## Calculated volume per atom, formation energy and minimum optical phonon frequency of crystals that contain titanium

For 9 crystals that contain titanium, the volume per atom, formation energy and minimum optical phonon frequency were calculated with PET-OMAD-S, using UPET 0.3.1. The results are collected in the following table. The mean atomic mass was not a result of the calculations. It followed directly from the formula.

```
crystal,structure,volume per atom (Å³),formation energy (eV/atom),min. optical phonon at Γ (cm⁻¹),mean atomic mass (u)
Ti3Mo5CN7,Cm,9.8,-0.953,-109,46
Ti2V2CN,C2/m,11.4,-0.953,-253,37
HfTiC2,Cm,11.1,-0.919,143,63
ZrTi2PbS6,P4/mmm,19.5,-0.860,-222,59
TiMo2N3,P2/m,9.7,-0.829,-255,47
TiNb2Ru3,P4/mmm,15.0,-0.369,71,89
Ti2Al5W,Pmm2,15.3,-0.272,140,52
TiCuIrW,P4mm,14.3,-0.160,155,122
TiAlC2,R-3m,9.8,-0.156,238,25
```

Where the formation energy was higher, the minimum optical phonon frequency was mostly higher too. This did not hold for TiMo2N3 and Ti3Mo5CN7. The formation energy of TiMo2N3 was higher (-0.829 eV/atom against -0.953 eV/atom), while its minimum optical phonon frequency was lower (-255 cm⁻¹ against -109 cm⁻¹). In the table of phonon frequencies, a negative entry stood for an imaginary frequency, and such a frequency showed that the structure was not stable in this form.